# Results for crystals of space group P4/mmm that contain ruthenium: density of states near the Fermi level and Fermi velocity

The density of states near the Fermi level and Fermi velocity of 13 crystals of space group P4/mmm that contain ruthenium were computed at the r2SCAN level with VASP 6.6.1. The table below collects the results. All structures used here had been relaxed beforehand with PBEsol. Mean atomic masses were taken from the formulas and did not come from the calculations.

```
crystal  DOS within 0.2 eV of the Fermi level (states/eV per atom)  mean atomic mass (u)  mean Fermi velocity (×10⁵ m/s)
Ga2RhRu                                                       0.29                 85.86                             7.3
TaAlRu2                                                       0.20                102.52                             5.2
NiRuSi2                                                       0.29                 53.98                             5.2
TiRu2W                                                        0.65                108.46                             4.8
NiRuGe2                                                       0.45                 76.26                             4.6
Cu3Ru                                                         0.76                 72.93                             4.4
Ta2FeRu                                                       0.56                129.70                             4.0
NbCo2Ru                                                       0.89                 77.96                             3.6
Nb2FeRu                                                       0.68                 85.68                             3.6
ZrRuN2                                                        0.56                 55.08                             3.5
V2MnRu                                                        0.72                 64.47                             3.3
Co2NiRu                                                       1.09                 69.41                             2.9
Ti2CuRu                                                       0.91                 65.09                             2.8
```

Fermi velocity and density of states near the Fermi level tended to move in opposite directions: where the Fermi velocity was higher, the density of states near the Fermi level was mostly lower. Cu3Ru was an exception when compared with ZrRuN2. Its Fermi velocity was higher, 4.4 ×10⁵ m/s against 3.5 ×10⁵ m/s, and yet its density of states near the Fermi level was higher, 0.76 states/eV per atom against 0.56 states/eV per atom. Another exception was found for NbCo2Ru and V2MnRu. The Fermi velocity of NbCo2Ru, 3.6 ×10⁵ m/s, was higher than that of V2MnRu, 3.3 ×10⁵ m/s, but the density of states near the Fermi level of NbCo2Ru, 0.89 states/eV per atom, was higher than that of V2MnRu, 0.72 states/eV per atom. At 7.3 ×10⁵ m/s, Ga2RhRu showed the highest Fermi velocity of the table. Ti2CuRu showed the lowest Fermi velocity, at 2.8 ×10⁵ m/s.